# Calculated minimum direct gaps for crystals that contain boron

Listed below are 9 crystals that contain boron together with their minimum direct gaps. The values come from vdW-DF-cx calculations performed in Quantum ESPRESSO 7.5. The geometries were taken from an earlier relaxation performed with r2SCAN+rVV10. The mean atomic mass is not a calculated result but follows directly from the chemical formula.

```json
[
  {"crystal": "AlB2N3 (Fmm2)", "mean atomic mass (u)": 15.10, "minimum direct gap (eV)": 3.61},
  {"crystal": "BN (Fmm2)", "mean atomic mass (u)": 12.41, "minimum direct gap (eV)": 4.51},
  {"crystal": "ScB2N3 (Fmm2)", "mean atomic mass (u)": 18.10, "minimum direct gap (eV)": 2.09},
  {"crystal": "InB2N3 (Fmm2)", "mean atomic mass (u)": 29.74, "minimum direct gap (eV)": 2.99},
  {"crystal": "GaB2N3 (Fmm2)", "mean atomic mass (u)": 22.23, "minimum direct gap (eV)": 3.56},
  {"crystal": "BN (wurtzite)", "mean atomic mass (u)": 12.41, "minimum direct gap (eV)": 8.27},
  {"crystal": "BN (zinc blende)", "mean atomic mass (u)": 12.41, "minimum direct gap (eV)": 8.84},
  {"crystal": "BN (P-6m2)", "mean atomic mass (u)": 12.41, "minimum direct gap (eV)": 4.43},
  {"crystal": "BN (P6_3/mmc)", "mean atomic mass (u)": 12.41, "minimum direct gap (eV)": 4.60}
]
```

- There is a general tendency for the mean atomic mass to decrease as the minimum direct gap increases, with some departures from it.
- One departure concerns InB2N3 and ScB2N3. The minimum direct gap is 2.99 eV for InB2N3 and 2.09 eV for ScB2N3, while the mean atomic mass is 29.74 u and 18.10 u respectively, so the mean atomic mass of InB2N3 is higher despite the larger minimum direct gap.
- Among the crystals listed, BN (zinc blende) has the largest minimum direct gap, at 8.84 eV, while ScB2N3 has the smallest, at 2.09 eV.